**Results for films with (11-20) faces: ionisation energy and band gap**

Calculated values of ionisation energy and band gap are given for 10 films with (11-20) faces. All calculations were carried out in VASP at the HSE06 level. Prior to these calculations, all structures were relaxed with PBEsol.

```
crystal            crystal structure                    film  ionisation energy (eV)  band gap (eV)
Ge3TeSeS(11-20)                 P3m1                   5.9 Å                    4.87            0.9
Al4GaSb5(11-20)                  R3m                   8.7 Å                    5.20            1.2
Cd2Si2AsP3(11-20)                  –  8 Å, As at the surface                    5.41            1.1
AlInSbP(11-20)                  P3m1                   8.5 Å                    5.53            2.0
GaAs(11-20)                 wurtzite                   8.0 Å                    5.58            2.1
CdHg2Se3(11-20)                 P3m1                   6.5 Å                    5.89            1.7
Zn2TeSe(11-20)                  P3m1                   8.3 Å                    6.03            2.9
Al2AsP(11-20)                   P3m1                   7.9 Å                    6.13            2.5
HgS(11-20)                  wurtzite                   8.3 Å                    6.26            1.8
ScAgS2(11-20)                    R3m                   7.4 Å                    6.27            2.8
```

In general, a larger band gap goes with a higher ionisation energy in this table, although the relation does not hold for every pair. One deviation is found for AlInSbP(11-20) and CdHg2Se3(11-20). The band gap is 2.0 eV for AlInSbP(11-20) and 1.7 eV for CdHg2Se3(11-20), while the ionisation energy is 5.53 eV and 5.89 eV, so the ionisation energy of AlInSbP(11-20) is lower despite its larger band gap. At the upper end of the range of ionisation energy lies ScAgS2(11-20) with 6.27 eV. At the lower end lies Ge3TeSeS(11-20) with 4.87 eV.